Table of volume per atom and elastic constant C33, calculated with rigid-ion Morse in LAMMPS, covering 11 crystals of three elements.

```
crystal   structure  volume per atom (Å³)  C33 (GPa)
GdScO3        P-3m1                 13.14        116
MgZn4O5       I-4m2                 11.75        164
MgZn4O5         I-4                 11.75        164
Sr2SiO4      I4/mmm                 12.49        211
Mg2Zn5O7        R3m                 11.78        230
LiAlO2     P4_12_12                 10.02        237
MgTiO3          R3c                 10.29        333
ScAlO3          R32                 10.10        375
SiSn3O8         R-3                 10.28        468
SnSiO4      P-42_1m                 10.08        535
AlCuO2         R-3m                  9.84        780
```

Of all entries, AlCuO2 shows the highest elastic constant C33 (780 GPa) and GdScO3 the lowest (116 GPa). On the whole, crystals with a higher elastic constant C33 have a smaller volume per atom, though not without exception. Compare SiSn3O8 with LiAlO2: SiSn3O8 has the higher elastic constant C33 (468 GPa against 237 GPa) but the larger volume per atom (10.28 Å³ against 10.02 Å³). Split by whether they contain zinc: 3 crystals do, with a mean elastic constant C33 of 186 GPa, and the rest average 382 GPa.